### Band gap and effective hole mass of crystals of space group R3m that contain oxygen from calculation

For this numerical experiment the band gap and effective hole mass of 7 crystals of space group R3m that contain oxygen were calculated with SCAN, using VASP 6.6.1, and the results are collected in the following table. The crystal structures were taken from an earlier relaxation with PBEsol. The mean atomic mass listed for each crystal follows from its formula alone and does not come from the calculations.

\begin{tabular}{lrrr}
\hline
crystal & mean atomic mass (u) & band gap (eV) & hole mass (mₑ) \\
\hline
MgAlInO4 & 32.87 & 3.2 & 2.547 \\
ZnAlInO4 & 38.74 & 2.3 & 2.249 \\
ScFeSb2O6 & 44.03 & 1.8 & 1.280 \\
AlInCdO4 & 45.46 & 1.5 & 2.664 \\
ZnGaTlO4 & 57.64 & 0.7 & 0.842 \\
HfTiPb2O6 & 73.68 & 3.0 & 0.631 \\
HfSnPb2O6 & 80.76 & 3.4 & 0.853 \\
\hline
\end{tabular}

Within the table, HfSnPb2O6 has the largest band gap, at 3.4 eV, while ZnGaTlO4 has the smallest, at 0.7 eV. No evident connection between the band gap and the mean atomic mass can be read from the table.